Point defects in crystals that contain carbon: calculated change in volume per atom, distance to the site's neighbours and density of states near the Fermi level

This table summarises the change in volume per atom, distance to the site's neighbours and density of states near the Fermi level of 9 point defects in crystals that contain carbon. Each value comes from a PBE+D3(BJ) calculation run in VASP 6.6.1.

| crystal | crystal structure | defect | change in volume (%) | mean distance to neighbours (Å) | DOS within 0.4 eV of the Fermi level (states/eV per atom) |
|---|---|---|---|---|---|
| Pb2Se2C | I-4m2 | As-doped, cell of 25 atoms | 3.5 | 2.795 | 0.279 |
| LaB2C2 | P4/mbm | 25% P | 10.1 | 1.866 | 0.229 |
| As2TeC2 | P-3m1 | S-doped, cell of 35 atoms | −1.2 | 2.400 | 0.247 |
| VBiC2 | P3m1 | 12.5% Zr | 2.9 | 2.216 | 0.455 |
| GeSn3C2 | P3m1 | 25% N | 1.3 | 2.246 | 0.253 |
| Ta2CS2 | R-3m | Bi-doped, cell of 35 atoms | 3.3 | 2.985 | 0.265 |
| Nb2CS2 | R-3m | 25% Ta | 0.4 | 2.348 | 0.283 |
| YCI | C2/m | 25% Sc | −3.1 | 2.481 | 0.262 |
| GePb2C | P-4m2 | 25% P | −1.0 | 2.700 | 0.297 |

LaB2C2 with 25% P tops the table for change in volume per atom with 10.1 %, while YCI with 25% Sc comes last with −3.1 %. No clear trend links the change in volume per atom to the distance to the site's neighbours across this set.